Crystals of space group P3m1: net spin moments per atom

Table of net spin moments per atom for 11 crystals of space group P3m1. The calculations were done in VASP 6.6.1 with PBE. Structures come from an earlier relaxation with PBEsol. Mean atomic mass comes straight from the formula, not from the calculations.

```
crystal,net moment per atom (μB),mean atomic mass (u)
CrCdTeS,0.88,81.0
CoNiPd,0.91,74.7
Fe3Co10Pt,1.67,68.0
Co5CuAg2,1.00,71.7
Co5CuPt2,1.11,93.5
MgZnCuO3,0.08,33.5
MnHgSeS,1.25,91.6
Hf3CrMo2N6,0.17,72.0
Mn2HgS3,1.65,67.8
AlCoAu,0.30,94.3
Ta2NbCrN4,0.17,70.4
```

Net spin moment per atom and mean atomic mass look unrelated in this set, at least as far as we can tell from the table. Mean net spin moment per atom: 0.41 μB for the 3 crystals that contain chromium, 1.00 μB for all others.

Keep in mind that these calculations say nothing about whether every crystal here can actually be made. Some exist only on paper.